Net spin moment per atom and density of states near the Fermi level of crystals that contain tellurium

For this exercise I calculated the net spin moment per atom and density of states near the Fermi level of 6 crystals that contain tellurium with LDA, running CP2K, and collected the results in the table below. The crystal structures come from an earlier relaxation with PBE+D3(BJ). The formula alone fixes the mean atomic mass, so this column does not depend on the calculations.

| crystal | structure | mean atomic mass (u) | net moment per atom (μB) | DOS within 0.2 eV of the Fermi level (states/eV per atom) |
|---|---|---|---|---|
| LaVTe2Se2 | P-6m2 | 100.50 | 0.336 | 0.590 |
| CrMoGe2Te6 | R3 | 105.88 | 0.000 | 1.586 |
| ScVTe4 | P-6m2 | 101.05 | 0.150 | 0.591 |
| VSn2Te3Se3 | P3m1 | 100.90 | 0.000 | 0.886 |
| VTe2 | CdI2 type | 102.05 | 0.214 | 0.708 |
| Fe4Te3S | I4mm | 79.78 | 1.032 | 0.793 |

On the whole, net spin moment per atom falls as mean atomic mass rises in this table, though not in every case. Not every pair fits. The net spin moment per atom of VTe2 is larger than that of VSn2Te3Se3 (0.214 μB against 0.000 μB), although the mean atomic mass of VTe2 is higher (102.05 u against 100.90 u).